Surface energy, electron affinity, ionisation energy and band gap of films with (010) faces that contain oxygen: calculated values

The table lists the surface energy, electron affinity, ionisation energy and band gap of 9 films with (010) faces that contain oxygen, which I calculated with PBE in GPAW 26.7.0.

| crystal | crystal structure | film | surface energy (J/m²) | electron affinity (eV) | ionisation energy (eV) | band gap (eV) |
|---|---|---|---|---|---|---|
| SnO2(010) | Pbcn | 5.8 Å | 1.3 | 6.2 | 7.4 | 1.114 |
| In2O3(010) | Pbcn | 11.2 Å | 1.4 | 6.2 | 6.4 | 0.207 |
| ZrGeO4(010) | Cmmm | 13.5 Å | 0.9 | 6.1 | 7.3 | 1.223 |
| HfSnO4(010) | P2_1/m | 3.5 Å | 0.8 | 4.9 | 7.8 | 2.825 |
| MgZn2CdO4(010) | Cm | 8.4 Å | 1.0 | 4.5 | 5.8 | 1.295 |
| HfTiO4(010) | Pc | 10.0 Å | 1.3 | 4.2 | 7.2 | 3.013 |
| Mg3CdO4(010) | Cm | 6.7 Å | 1.1 | 3.6 | 5.7 | 2.079 |
| MgSn2O3(010) | P2_1/m | 4.0 Å | 0.3 | 2.4 | 4.8 | 2.431 |
| Sr2HfO4(010) | Pbam | 5.2 Å | 1.1 | 1.6 | 4.0 | 2.443 |

In general, where the band gap is larger, the electron affinity tends to be smaller. Compared with Mg3CdO4(010), HfSnO4(010) has a larger band gap (2.825 eV against 2.079 eV) and still an electron affinity that is larger (4.9 eV against 3.6 eV).